Data set of volume per atom and density for crystals with the rock-salt structure

Each row of the table is one of 12 crystals with the rock-salt structure, and the columns give the volume per atom and density. All values come from calculations with SOGGA, run in VASP.

```
crystal  volume per atom (Å³)  density (g/cm³)
AlSe                    19.44              4.5
ScAs                    19.68              5.1
YN                      14.22              6.0
InP                     20.02              6.0
InSe                    24.19              6.7
CoO                      8.93              7.0
InAs                    22.24              7.1
ZnTe                    22.23              7.2
CdO                     12.94              8.2
LuS                     18.56              9.3
LuSe                    21.24              9.9
PtS                     15.15             12.4
```

Of all crystals in the table, InSe has the largest volume per atom (24.19 Å³) and CoO the smallest (8.93 Å³). In this table, the density and the volume per atom show no clear relation to each other. The density of a crystal follows from two numbers: the mean atomic mass and the volume per atom. Dividing the first by the second and multiplying by 1.6605 converts u per Å³ into g/cm³.